Calculated work function and density of states near the Fermi level for films that contain aluminium

For 13 films that contain aluminium, the work function and density of states near the Fermi level were computed at the r2SCAN level in VASP and are listed here. Structure relaxation had been done in advance, with PBEsol.

| crystal | crystal structure | film | work function (eV) | DOS within 0.2 eV of the Fermi level (states/eV per atom) |
|---|---|---|---|---|
| AlIr(110) | CsCl type | 8.5 Å | 5.16 | 0.378 |
| Al2CoCu(110) | P4/mmm | 8.0 Å | 4.79 | 0.532 |
| Al3Rh(110) | P4/mmm | 6.0 Å | 4.57 | 0.601 |
| TiAl3NiPt(010) | Amm2 | 7.8 Å | 4.47 | 0.562 |
| ZrAl3(100) | I4/mmm | 6.0 Å | 4.38 | 0.612 |
| Al4CuPt(101) | P4/mmm | 13.4 Å | 4.37 | 0.378 |
| Al3Cu2(101) | I4/mmm | 5.4 Å | 4.35 | 0.452 |
| Al6Ni(11-20) | R-3m | 7.1 Å | 4.21 | 0.422 |
| AlMoSi(0001) | P3_212 | 6.6 Å | 4.14 | 0.735 |
| Al5Co(001) | P2/m | 13.0 Å | 4.13 | 0.503 |
| AlCo(001) | P2_13 | 4.5 Å | 4.09 | 0.624 |
| MgAl2Cu(001) | Cmcm | 7.1 Å | 4.08 | 0.488 |
| ScAl(110) | CsCl type | 16.6 Å | 3.77 | 0.492 |

The density of states near the Fermi level did not follow the work function in any clear way here.